The transverse speed of sound, elastic constant C11 and Young's modulus shown here for 7 crystals that contain tin are calculated values. UPET was used, with PET-OMat-S as the method.

| crystal | structure | transverse speed of sound (km/s) | C11 (GPa) | Young's modulus (GPa) |
|---|---|---|---|---|
| AgSn3 | I4/mmm | 0.821 | 62 | 15 |
| Cs2SnPbCl6 | P4/mmm | 1.602 | 48 | 25 |
| CuPd2Sn | P3m1 | 1.436 | 107 | 56 |
| Si7Sn3 | R3m | 3.313 | 121 | 101 |
| Hf6AlSn | Pm-3 | 1.972 | 194 | 121 |
| Si7Sn | P-43m | 4.137 | 129 | 125 |
| Ti2SnP | P6_3/mmc | 2.983 | 140 | 129 |

The elastic constant C11 of Hf6AlSn, 194 GPa, is the highest value in the table. At the other end, 48 GPa is obtained for Cs2SnPbCl6. In general, the Young's modulus is higher where the elastic constant C11 is higher. AgSn3 and Cs2SnPbCl6 go against this. Although the elastic constant C11 of AgSn3 (62 GPa) is higher than that of Cs2SnPbCl6 (48 GPa), a lower Young's modulus is obtained for AgSn3: 15 GPa against 25 GPa.